Using CP2K 2026.2, the minimum optical phonon frequency, Poisson's ratio, maximum zone-centre phonon frequency without LO shift and longitudinal speed of sound of 7 crystals that contain gallium were calculated with PBE+D3. The results are set out in the table below.

```
crystal      structure  min. optical phonon at Γ (cm⁻¹)  Poisson's ratio  max. phonon at Γ, no LO shift (cm⁻¹)  longitudinal speed of sound (km/s)
GaBP2              R3m                              142            0.196                                   726                                7.60
Al2Ga3Sb3N2       Imm2                               34            0.277                                   681                                4.81
GaBSbAs            R3m                               80            0.198                                   597                                5.25
Al2Ga3Sb3P2       Imm2                               58            0.242                                   417                                4.91
AlGa2As2P        I-4m2                               57            0.242                                   387                                5.50
Ga3In2As4P         R3m                               38            0.264                                   346                                4.55
GaGeSn2             Cm                               53            0.343                                   188                                3.45
```

There is a tendency for Poisson's ratio and longitudinal speed of sound to run in opposite directions: a higher Poisson's ratio generally comes with a lower longitudinal speed of sound. The tendency has exceptions. One is Al2Ga3Sb3N2, which has a higher Poisson's ratio than Ga3In2As4P (0.277 against 0.264) but a longitudinal speed of sound of 4.81 km/s, higher than the 4.55 km/s of Ga3In2As4P. GaBP2 and GaBSbAs have nearly the same Poisson's ratio (0.196 and 0.198), but clearly different longitudinal speed of sound (7.60 km/s and 5.25 km/s). Dividing the table into the 4 crystals that contain phosphorus and those that do not gives mean longitudinal speed of sound values of 5.64 km/s and 4.50 km/s respectively.